### Films that contain tantalum: calculated mean nearest-neighbour distance, work function and density of states near the Fermi level

Using PBEsol in GPAW 26.7.0, we computed the mean nearest-neighbour distance, work function and density of states near the Fermi level of 13 films that contain tantalum. The table summarizes what came out.

| crystal | crystal structure | film | mean nearest-neighbour distance (Å) | work function (eV) | DOS within 0.2 eV of the Fermi level (states/eV per atom) |
|---|---|---|---|---|---|
| TaSiC2(10-10) | P6_3mc | 8.3 Å | 1.9226 | 4.971 | 0.2 |
| Ta3Pt2Si3Ge(001) | – | 13 Å, Pt at the surface | 2.6008 | 4.958 | 0.5 |
| Ta2AsP(100) | Imm2 | 5.0 Å | 2.4774 | 4.738 | 0.7 |
| TaNb(110) | CsCl type | 11.6 Å | 2.7757 | 4.718 | 1.3 |
| Ta2NbIr(110) | Heusler | 6.8 Å | 2.7063 | 4.631 | 1.0 |
| TaW3(110) | Fm-3m | 4.5 Å | 2.6076 | 4.624 | 0.9 |
| TaWN2(11-20) | P-6m2 | 5.8 Å | 2.0796 | 4.548 | 0.6 |
| TaAlGa2(100) | – | 8 Å, Al at the surface | 2.6720 | 4.506 | 0.5 |
| Ta2NbP3(10-10) | P-62m | 19.7 Å | 2.5012 | 4.293 | 0.3 |
| Ta2NbSi6(001) | C222 | 19.7 Å | 2.5741 | 4.248 | 0.6 |
| TaC(110) | – | 9 Å, Ta at the surface | 2.1591 | 4.083 | 0.4 |
| ScTaB2(100) | Pmn2_1 | 4.7 Å | 2.0503 | 3.700 | 0.6 |
| TiTaSi2(11-20) | P-6m2 | 5.8 Å | 2.5238 | 3.540 | 0.8 |

Of the crystals listed, TaSiC2(10-10) has the largest work function (4.971 eV) and TiTaSi2(11-20) has the smallest work function (3.540 eV). There is no clear connection here between work function and mean nearest-neighbour distance. TaWN2(11-20) and TaAlGa2(100) have nearly the same work function (4.548 eV and 4.506 eV), but clearly different mean nearest-neighbour distance: 2.0796 Å against 2.6720 Å.